Elastic constant C12, Debye temperature and density of states near the Fermi level across crystals of space group P3m1

So what we're looking at is elastic constant C12, Debye temperature and density of states near the Fermi level for 15 crystals of space group P3m1, all calculated with PBEsol in the unnamed code.

```
crystal	C12 (GPa)	elastic Debye temperature (K)	DOS within 0.2 eV of the Fermi level (states/eV per atom)
TaMoCO	244.5	445	0.52
Ta2NbCN2	205.0	618	0.40
TiNb2MoN4	199.8	798	0.44
ZrTaNb2N4	199.2	673	0.20
NiRhRu2	195.6	480	1.19
HfMo2SiC4	195.6	382	0.22
AlGaCO	153.7	532	0.08
V3WSi2C2	140.4	591	0.61
TiWN	128.0	513	0.40
TaVN	125.9	506	0.46
InAuPd2	125.2	187	0.53
AlNiRh	123.5	473	0.58
Al3CuAg	88.0	316	0.29
Al2GaBiAs2	39.3	271	0.05
Al2InBiAs2	33.5	207	0.20
```

- The density of states near the Fermi level spans from 0.05 states/eV per atom for Al2GaBiAs2 up to 1.19 states/eV per atom for NiRhRu2.
- If you try to match elastic constant C12 against density of states near the Fermi level, nothing systematic comes out here.
- Take the 5 crystals that contain aluminium. Their mean density of states near the Fermi level is 0.24 states/eV per atom. For the remaining crystals it's 0.50 states/eV per atom.
- So two crystals can match in elastic constant C12 and still differ in density of states near the Fermi level: ZrTaNb2N4 and NiRhRu2 have 199.2 GPa and 195.6 GPa, but 0.20 states/eV per atom and 1.19 states/eV per atom.

So a word of caution: whether every crystal here can be made is not something these calculations show, and a few are known only on paper.